# Computed transverse speed of sound and band gap for a set of crystals of three elements

Below are 14 crystals of three elements. For each one, VASP calculations at the r2SCAN level give the transverse speed of sound and band gap shown.

```
crystal                    transverse speed of sound (km/s)  band gap (eV)
Cd3SeS2 (Imm2)                                         1.80           1.30
SnPb3Se4 (Cmmm)                                        2.00           0.16
SnPb2Se3 (P-3m1)                                       2.03           0.28
Sn3PbSe4 (Pm-3m)                                       2.15           0.00
TaPtSi (Pnma)                                          2.35           0.00
AlAsO4 (I-4)                                           2.56           5.27
Al3SbAs2 (Cmcm)                                        2.57           0.00
GaInN2 (Pmc2_1)                                        3.44           0.84
Sc3AlGe (Pm-3m)                                        3.75           0.00
Al4Rh3Ru (Im-3m)                                       3.96           0.00
TaV2N3 (R32)                                           5.15           0.00
SrSiO3 (cubic perovskite)                              5.44           3.67
YB2C2 (P4/mbm)                                         5.44           0.00
B2PN (P3m1)                                            7.91           0.67
```

The transverse speed of sound is highest for B2PN, at 7.91 km/s, and lowest for Cd3SeS2, at 1.80 km/s. This set of crystals shows no clear link between transverse speed of sound and band gap. Split the table into the 3 crystals that contain nitrogen and the rest. The mean transverse speed of sound is 5.50 km/s in the first group and 3.10 km/s in the second.